## Distance to the site's neighbours and change in volume per atom of point defects in crystals that contain molybdenum: calculated values

Listed below are 18 point defects in crystals that contain molybdenum with their distance to the site's neighbours and change in volume per atom. These are calculated values, obtained with SevenNet-l3i5+D3(BJ) in SevenNet 0.13.0.

| crystal | crystal structure | defect | mean distance to neighbours (Å) | change in volume (%) |
|---|---|---|---|---|
| MoSeS | Cm | Cr-doped, cell of 24 atoms | 2.40 | −0.5 |
| WMoTe2S2 | P3m1 | P-doped, cell of 24 atoms | 2.42 | −2.1 |
| WMo3S8 | Imm2 | Nb-doped, cell of 24 atoms | 2.44 | 0.5 |
| Mo4TeS7 | Pm | 12.5% Re | 2.48 | 0.0 |
| WMoTeS3 | P3m1 | Re-doped, cell of 24 atoms | 2.53 | 0.0 |
| WMo3Se4S4 | P3m1 | 25% As | 2.56 | 1.0 |
| WMo3Se5S3 | P3m1 | 20% As | 2.56 | −1.0 |
| WMoS4 | R3m | In-doped, cell of 24 atoms | 2.56 | 2.3 |
| MoS2 | R3m | In-doped, cell of 36 atoms | 2.57 | 1.6 |
| MoSnS4 | P-6m2 | 25% In | 2.57 | 0.3 |
| Mo2Te3Se | P3m1 | Br-doped, cell of 24 atoms | 2.63 | 1.0 |
| MoTeSe | P6_3mc | Sb-doped, +1% biaxial strain in the (0001) plane, cell of 24 atoms | 2.69 | 0.6 |
| Mo2Se3S | P3m1 | I-doped, cell of 36 atoms | 2.70 | 2.6 |
| W3MoTe2Se6 | Pmm2 | I-doped, cell of 24 atoms | 2.71 | 0.7 |
| WMoSe2S2 | P3m1 | Sb-doped, cell of 24 atoms | 2.73 | 1.3 |
| Mo2TeSe3 | Pmn2_1 | Sb-doped, cell of 24 atoms | 2.80 | 4.3 |
| WMoTeSe3 | P3m1 | Bi-doped, cell of 24 atoms | 2.81 | 3.2 |
| Mo4Te4Se3S | P3m1 | Bi-doped, cell of 36 atoms | 2.89 | 0.7 |

- There is a general tendency for the change in volume per atom to be larger where the distance to the site's neighbours is larger.
- This does not hold for I-doped W3MoTe2Se6 and In-doped WMoS4. The distance to the site's neighbours of I-doped W3MoTe2Se6 is larger, at 2.71 Å against 2.56 Å, but its change in volume per atom is smaller, at 0.7 % against 2.3 %.
- A further exception concerns Bi-doped Mo4Te4Se3S and I-doped Mo2Se3S: Bi-doped Mo4Te4Se3S has the larger distance to the site's neighbours of the two (2.89 Å against 2.70 Å), yet its change in volume per atom is smaller than that of I-doped Mo2Se3S (0.7 % against 2.6 %).
- The mean distance to the site's neighbours is 2.68 Å for the 11 crystals that contain selenium, against 2.51 Å for the rest.